### Computed values of band gaps for crystals that contain iodine

The table below lists the band gaps of 17 crystals that contain iodine, calculated with PBE in GPAW. The structures used here are those obtained from a relaxation with PBEsol. The mean atomic mass listed in the table is not a calculated result. It follows directly from the chemical formula.

| crystal | band gap (eV) | mean atomic mass (u) |
|---|---|---|
| CsPbI3 (P4/mbm) | 1.4 | 144.2 |
| CsPbI2Br (P4/mmm) | 1.2 | 134.8 |
| MnBiSe2I (C2/m) | 0.4 | 109.8 |
| In2IBr (C2/m) | 0.9 | 109.1 |
| NaCaI3 (Pnma) | 3.5 | 88.8 |
| In4PbI6 (Pbam) | 1.5 | 129.8 |
| K2LuAuI6 (Fm-3m) | 0.8 | 121.2 |
| Li6ICl5 (Cmmm) | 5.6 | 28.8 |
| RbAuI2Br (P-1) | 0.3 | 123.2 |
| Tl4PbI6 (Pbam) | 2.1 | 162.4 |
| Cs2LiInI6 (P4/mmm) | 0.0 | 114.9 |
| Ta3NbSe16I2 (F222) | 0.2 | 97.9 |
| NaAg2IBr2 (P3m1) | 1.4 | 87.6 |
| Cu6I3BrF2 (P31m) | 0.0 | 73.3 |
| CsSr2AsI2 (P-6m2) | 0.6 | 106.1 |
| Mg4CI4 (I4/mmm) | 0.3 | 68.5 |
| Au2I3 (R-3c) | 0.0 | 154.9 |

The table does not suggest any clear connection between the mean atomic mass and the band gap.